This entry gives the calculated longitudinal speed of sound and minimum optical phonon frequency for 19 crystals of four elements, obtained with rigid-ion Morse in LAMMPS.

| crystal | structure | longitudinal speed of sound (km/s) | min. optical phonon at Γ (cm⁻¹) |
|---|---|---|---|
| Mg2SiGeO6 | R3 | 8.56 | 200 |
| SiGeSn2O8 | Cmm2 | 8.31 | 181 |
| Ti2SiGeO8 | C2/m | 9.78 | 167 |
| Mg4TiSnO8 | F-43m | 7.50 | 154 |
| TiSiSn2O8 | P-1 | 8.35 | 154 |
| SiGe2SnO8 | C2/m | 8.77 | 144 |
| SrSc2TiO6 | Imm2 | 7.14 | 130 |
| MgZnGeO4 | Imma | 7.47 | 127 |
| TiSi2GeO8 | Pm | 9.96 | 112 |
| MgZnGeO4 | I2_12_12_1 | 6.08 | 106 |
| Sr3ZrTi2O9 | Cmmm | 7.67 | 96 |
| SrZnSi2O6 | C2/c | 6.55 | 82 |
| ZrSi2GeO8 | C2 | 2.57 | 75 |
| Zr6TiGeO16 | C2 | 8.15 | 72 |
| Mg4ZrSiO8 | C2/m | 7.87 | 68 |
| MgZnSn4O10 | Amm2 | 6.45 | 60 |
| Ba2GeSnO6 | P4/mmm | 6.43 | 36 |
| Ba2CaSn3O9 | Cmmm | 6.45 | −46 |
| Ba2CaSn3O9 | P-3m1 | 6.46 | −54 |

As a rule, the longitudinal speed of sound is higher where the minimum optical phonon frequency is higher, with some exceptions. One exception involves SiGeSn2O8 and TiSi2GeO8. The minimum optical phonon frequency of SiGeSn2O8 (181 cm⁻¹) exceeds that of TiSi2GeO8 (112 cm⁻¹), while its longitudinal speed of sound (8.31 km/s) is lower than that of TiSi2GeO8 (9.96 km/s). No crystal here exceeds TiSi2GeO8 in longitudinal speed of sound (9.96 km/s), and none falls below ZrSi2GeO8 (2.57 km/s). A negative value in the phonon table marks an imaginary frequency, and an imaginary frequency shows that the structure is not stable in this form. The calculations leave open whether all of these crystals can be made, and some of them exist only on paper.